## Table of shear modulus, entropy at 298 K and heat capacity at 300 K for crystals that contain strontium

The table below lists the shear modulus, entropy at 298 K and heat capacity at 300 K of 10 crystals that contain strontium, calculated with PET-OMAD-S in UPET.

\begin{tabular}{lrrr}
\hline
crystal & shear modulus (GPa) & entropy at 298 K (J/(K·mol of atoms)) & isobaric heat capacity at 300 K (J/(K·mol of atoms)) \\
\hline
SrSi2 (I4\_1/amd) & 37.9 & 30.3 & 23.6 \\
BaSr3Br2N2 (Pm) & 25.7 & 37.9 & 24.3 \\
SrCu2Se2 (I4/mmm) & 24.2 & 42.5 & 25.9 \\
SrCa3F8 (Pm-3m) & 41.1 & 24.3 & 22.9 \\
BaSrMg4Sb4 (C2/m) & 24.2 & 39.0 & 24.3 \\
Ba3Sr (Fm-3m) & 5.3 & 63.0 & 24.9 \\
Sr4H4Br3Cl (I4mm) & 21.5 & 29.4 & 19.5 \\
BaSr2Al3Si3H3 (R3) & 38.3 & 23.2 & 18.7 \\
Sr3CaBr2N2 (Pm) & 31.4 & 34.2 & 23.9 \\
SrCd2Si2 (I4/mmm) & 27.2 & 38.1 & 24.6 \\
\hline
\end{tabular}

The shear modulus ranges from 5.3 GPa for Ba3Sr to 41.1 GPa for SrCa3F8. Where the entropy at 298 K is higher, the shear modulus is mostly lower. For SrCd2Si2 (entropy at 298 K 38.1 J/(K·mol of atoms), shear modulus 27.2 GPa) and Sr4H4Br3Cl (entropy at 298 K 29.4 J/(K·mol of atoms), shear modulus 21.5 GPa), the tendency fails: the higher entropy at 298 K belongs to SrCd2Si2, yet its shear modulus is higher.